Results for point defects in crystals that contain nitrogen: outward shift of the neighbours and defect formation energy

This table collects our SevenNet-l3i5 results for the outward shift of the neighbours and defect formation energy of 12 point defects in crystals that contain nitrogen. We run all calculations in SevenNet.

| crystal | crystal structure | defect | mean outward shift of neighbours (Å) | defect formation energy (eV) |
|---|---|---|---|---|
| Al3Ga2InN6 | P3m1 | In-on-Ga antisite (site 2 of 2), cell of 36 atoms | 0.149 | 1.55 |
| Sc3AlN4 | C2/m | N vacancy (next to 1 Al and 5 Sc), cell of 31 atoms | 0.120 | 3.50 |
| Ti3CN2 | Immm | N-on-C antisite, cell of 30 atoms | 0.004 | -1.68 |
| Zr3NbN4 | Cmmm | N vacancy (next to 1 Nb and 5 Zr), cell of 31 atoms | 0.012 | 3.00 |
| Sc2Al2InN5 | Cm | Al vacancy (6-fold site), cell of 29 atoms | 0.249 | 5.32 |
| Sc3ZrN4 | Pm-3m | N vacancy (next to 4 Sc and 2 Zr), cell of 31 atoms | 0.068 | 4.10 |
| Ga2PN | P3m1 | Ga-on-P antisite (site 3 of 3), cell of 36 atoms | 0.063 | 1.60 |
| TaNb5N6 | Pmm2 | Ta-on-Nb antisite (site 1 of 3), cell of 24 atoms | -0.022 | -0.20 |
| Si3GeSn2N8 | Pm | Si-on-Sn antisite (site 2 of 2), cell of 28 atoms | -0.247 | -3.58 |
| GaInAsN | P3m1 | N-on-As antisite (next to 3 Ga and 1 In), cell of 36 atoms | -0.440 | 0.13 |
| ScInN2 | P2/m | In vacancy (site 1 of 2), cell of 23 atoms | 0.107 | 2.79 |
| Sc4AlIn2N7 | R3m | In vacancy (site 2 of 2), cell of 41 atoms | 0.144 | 2.26 |

We see defect formation energy and outward shift of the neighbours move together in most rows: a crystal with a higher defect formation energy usually has a larger outward shift of the neighbours. The tendency does not hold for the N vacancy in Zr3NbN4 and the In-on-Ga antisite in Al3Ga2InN6. Although the N vacancy in Zr3NbN4 has the higher defect formation energy of the two, 3.00 eV against 1.55 eV, its outward shift of the neighbours of 0.012 Å is smaller than the 0.149 Å of the In-on-Ga antisite in Al3Ga2InN6.

Among the crystals that contain scandium, 5 in all, the mean defect formation energy is 3.59 eV. For the rest it is 0.12 eV. The defect formation energy is highest for the Al vacancy in Sc2Al2InN5, at 5.32 eV, and lowest for the Si-on-Sn antisite in Si3GeSn2N8, at -3.58 eV.

Each defect is neutral, and its energy counts atoms exchanged with the pure elements.